# Work function and mean nearest-neighbour distance of films with (001) faces, calculated values

I computed the work function and mean nearest-neighbour distance for 15 films with (001) faces with PBEsol, using GPAW 26.7.0, and collect the results in the following table.

```
crystal           crystal structure                     film  work function (eV)  mean nearest-neighbour distance (Å)
Pt4Si2GePb(001)                   –   7 Å, Pb at the surface                 4.4                                2.442
Ta(001)                         bcc                    9.8 Å                 3.9                                2.769
InBi(001)                    P4/nmm                   14.6 Å                 4.4                                3.067
Li2AgSn2(001)                     –  10 Å, Li at the surface                 4.0                                2.725
YSc2(001)                         –   8 Å, Sc at the surface                 2.9                                3.263
Nb(001)                           –  10 Å, Nb at the surface                 3.7                                2.758
Ag(001)                         fcc                   12.2 Å                 4.4                                2.846
CsO2(001)                    I4/mmm                   17.9 Å                 4.2                                1.846
Ta3Si5Ge(001)                     –  13 Å, Si at the surface                 4.3                                2.576
AgAu2Sn(001)                   Cmcm                    7.4 Å                 4.7                                2.867
HfC(001)                  rock salt                   11.6 Å                 4.3                                2.265
TiTa2Si6(001)                  C222                    6.6 Å                 4.2                                2.568
Al4Ni3(001)                    C2/m                    4.5 Å                 4.5                                2.379
TiTa2Si3Ge3(001)                 C2                   13.3 Å                 4.3                                2.598
TiTaSi(001)                       –   7 Å, Ta at the surface                 4.7                                2.578
```

No clear tendency links the mean nearest-neighbour distance to the work function among these crystals.